The table below lists the lattice parameter a, lattice parameter b, net spin moment per atom and density of 7 crystals of space group Imm2 that contain oxygen, all calculated with LDA in SIESTA.

```
crystal        a (Å)  b (Å)  net moment per atom (μB)  density (g/cm³)
Zn2CoO3       5.4930  9.488                      0.00              5.9
MnZn2O3       5.5739  9.614                      0.00              5.6
Hf2TiVO8      6.5661  6.573                      0.08              7.4
Nb2VSnO8      6.6472  6.626                      0.19              5.9
NbFeIr2O8     6.2950  6.459                      0.06              9.1
HfIn2Cu2SnO8  6.0740  6.400                      0.01              7.5
VMoSn2O8      6.5274  6.565                      0.20              6.3
```

The lattice parameter a alone does not settle the net spin moment per atom. For Hf2TiVO8 and VMoSn2O8, the lattice parameter a is 6.5661 Å and 6.5274 Å, nearly equal, but the net spin moment per atom is 0.08 μB and 0.20 μB. Now compare lattice parameter a with net spin moment per atom. On the whole, the crystals with a larger lattice parameter a are also the ones whose net spin moment per atom is larger. Compare Hf2TiVO8 and VMoSn2O8. Hf2TiVO8 has the larger lattice parameter a, 6.5661 Å against 6.5274 Å. But its net spin moment per atom, 0.08 μB, is smaller than the 0.20 μB of VMoSn2O8. The 3 crystals that contain vanadium have a mean net spin moment per atom of 0.16 μB. For the others, the mean is 0.02 μB.